Band gaps across crystals of space group Cm that contain phosphorus

This table covers 7 crystals of space group Cm that contain phosphorus. It shows band gaps. These were computed with HSE06, using VASP. Geometry: relaxed with LDA before the calculations shown here. Mean atomic mass comes from the formula alone. No calculation is needed.

| crystal | mean atomic mass (u) | band gap (eV) |
|---|---|---|
| ScGa2PO7 | 29.8 | 6.09 |
| Li3PSeS3 | 28.4 | 3.67 |
| Li3PSe3S | 40.1 | 3.08 |
| Al3In3SbP5 | 58.5 | 2.06 |
| AlInSbP | 73.6 | 1.73 |
| Al3In3Sb5P | 88.8 | 1.40 |
| Ga2In4As3P3 | 76.4 | 1.26 |

As a rule, a higher mean atomic mass comes with a smaller band gap. The rule is not strict. The tendency does not hold for ScGa2PO7 and Li3PSeS3. The mean atomic mass is 29.8 u for ScGa2PO7 and 28.4 u for Li3PSeS3. The band gap is 6.09 eV for ScGa2PO7 and 3.67 eV for Li3PSeS3, so larger for ScGa2PO7. The band gap ranges from 1.26 eV for Ga2In4As3P3 to 6.09 eV for ScGa2PO7.